Calculated surface energy and mean nearest-neighbour distance for films that contain germanium

Below are the surface energy and mean nearest-neighbour distance of 10 films that contain germanium, each calculated with SevenNet-0 using SevenNet.

<table>
<tr><th>crystal</th><th>crystal structure</th><th>film</th><th>surface energy (J/m²)</th><th>mean nearest-neighbour distance (Å)</th></tr>
<tr><td>TiSiGe(110)</td><td>F222</td><td>8.4 Å</td><td>1.3</td><td>2.5638</td></tr>
<tr><td>ReGe2(100)</td><td>C2/m</td><td>8.0 Å</td><td>1.2</td><td>2.5573</td></tr>
<tr><td>NiPtGe2(100)</td><td>Pmn2_1</td><td>3.6 Å</td><td>0.8</td><td>2.4383</td></tr>
<tr><td>Pt2SiGe(100)</td><td>Pmn2_1</td><td>5.4 Å</td><td>0.9</td><td>2.3928</td></tr>
<tr><td>ZnGeP2(110)</td><td>I-42d</td><td>9.7 Å</td><td>0.6</td><td>2.3351</td></tr>
<tr><td>GePbO4(010)</td><td>Cmmm</td><td>10.3 Å</td><td>0.7</td><td>1.9852</td></tr>
<tr><td>GeSnO4(010)</td><td>Cmmm</td><td>13.3 Å</td><td>0.9</td><td>1.9557</td></tr>
<tr><td>Si2GeC(11-20)</td><td>P3m1</td><td>3.4 Å</td><td>0.7</td><td>1.9478</td></tr>
<tr><td>Si3GeC2(100)</td><td>C2</td><td>10.2 Å</td><td>0.9</td><td>1.9339</td></tr>
<tr><td>Ge2N2O(010)</td><td>Cc</td><td>8.1 Å</td><td>1.3</td><td>1.8059</td></tr>
</table>

In this table, the surface energy and the mean nearest-neighbour distance show no clear relation.